**Crystals of three elements and their computed net spin moment per atom and formation energy**

For 11 crystals of three elements, the following table gives the net spin moment per atom and formation energy. These values come from calculations with PBE+U, carried out in VASP 6.6.1.

```
crystal   structure  net moment per atom (μB)  formation energy (eV/atom)
Gd4InCo       F-43m                     4.919                      -0.249
Eu2TiNi3        P-3                     2.364                      -0.052
Gd3Rh5B2     P4/mbm                     2.130                      -0.686
Gd3CrSb5   P6_3/mcm                     2.064                      -0.657
Gd2Co9C6     P6/mmm                     0.813                       0.017
NiAs3O9          Cc                     0.231                      -1.393
GdPtGe3        Cmmm                     0.000                      -0.612
Rb4V2O5      P2_1/c                     0.000                      -1.944
Cr2PtO5        Cmcm                     0.000                      -1.710
Sr2Mn3O5       C2/m                     0.000                      -2.353
Gd2MgGe2     P4/mbm                     0.000                      -0.749
```

A mean net spin moment per atom of 0.058 μB is found for the 4 crystals that contain oxygen, against 1.756 μB for all the rest. The table suggests that the net spin moment per atom follows the formation energy in the same direction, so that a higher formation energy generally goes along with a larger net spin moment per atom.

A counterexample is provided by GdPtGe3, whose formation energy of -0.612 eV/atom is higher than the -1.393 eV/atom of NiAs3O9, while its net spin moment per atom (0.000 μB) is nevertheless smaller than the 0.231 μB of NiAs3O9. Gd2Co9C6 and Gd4InCo also do not follow the pattern, since Gd2Co9C6 has the higher formation energy of the two, 0.017 eV/atom to -0.249 eV/atom, while its net spin moment per atom of 0.813 μB is smaller than the 4.919 μB of Gd4InCo.